Calculated maximum shift of a host atom, outward shift of the neighbours, maximum atomic spin moment and maximum gap near the Fermi level of point defects in crystals that contain oxygen

Here we have calculated the maximum shift of a host atom, outward shift of the neighbours, maximum atomic spin moment and maximum gap near the Fermi level for 10 point defects in crystals that contain oxygen, using r2SCAN as the method and VASP as the program, and collected the results in a table.

```
crystal       crystal structure                                             defect  max. shift of a host atom (Å)  mean outward shift of neighbours (Å)  max. spin moment of an atom (μB)  max. gap near the Fermi level (eV)
CrGaO3                      R3c                Ga-on-Cr antisite, cell of 40 atoms                            0.0                                -0.005                             2.901                               2.451
Y2TaNbO8                     C2   Nb-on-Y antisite (site 2 of 2), cell of 24 atoms                            0.1                                -0.055                             1.442                               2.790
Ba2BiSbCl2O4               Amm2  Bi-on-Ba antisite (site 2 of 2), cell of 30 atoms                            0.1                                -0.018                             0.316                               2.342
TiVO3                       R3c                        O vacancy, cell of 39 atoms                            0.1                                -0.034                             2.278                               0.504
Li2TiO3                    C2/c                Li-on-Ti antisite, cell of 36 atoms                            0.1                                 0.042                             0.558                               2.315
TiCd2SnO6                    R3         Cd vacancy (site 1 of 2), cell of 39 atoms                            0.2                                 0.100                             0.367                               2.621
MgZn2O3                   I-4m2                       Mg vacancy, cell of 29 atoms                            0.2                                 0.212                             0.267                               1.949
MgZnO2                       Pm         Zn vacancy (site 2 of 3), cell of 23 atoms                            0.2                                 0.213                             0.459                               2.091
La2TaNbO8                    P2         La vacancy (site 2 of 2), cell of 23 atoms                            0.3                                 0.141                             0.526                               2.328
Fe3PO7                      R3m                 P-on-Fe antisite, cell of 33 atoms                            0.8                                -0.316                             4.128                               0.773
```

If we sort the table by maximum atomic spin moment, the P-on-Fe antisite in Fe3PO7 comes out on top with 4.128 μB, and the Mg vacancy in MgZn2O3 sits at the bottom with 0.267 μB. In most cases, the crystal with the larger maximum atomic spin moment of a pair is also the one whose outward shift of the neighbours is smaller, so one property tends to fall as the other rises. Not every pair follows the trend, however. The La vacancy in La2TaNbO8 has a larger maximum atomic spin moment than the Bi-on-Ba antisite in Ba2BiSbCl2O4, with 0.526 μB compared with 0.316 μB, but its outward shift of the neighbours of 0.141 Å is larger than the -0.018 Å of the Bi-on-Ba antisite in Ba2BiSbCl2O4. We see the same kind of exception when we compare the Ga-on-Cr antisite in CrGaO3 with the Nb-on-Y antisite in Y2TaNbO8. The maximum atomic spin moment of the Ga-on-Cr antisite in CrGaO3 is larger, 2.901 μB rather than 1.442 μB, but its outward shift of the neighbours is larger, with -0.005 Å for the Ga-on-Cr antisite in CrGaO3 and -0.055 Å for the Nb-on-Y antisite in Y2TaNbO8.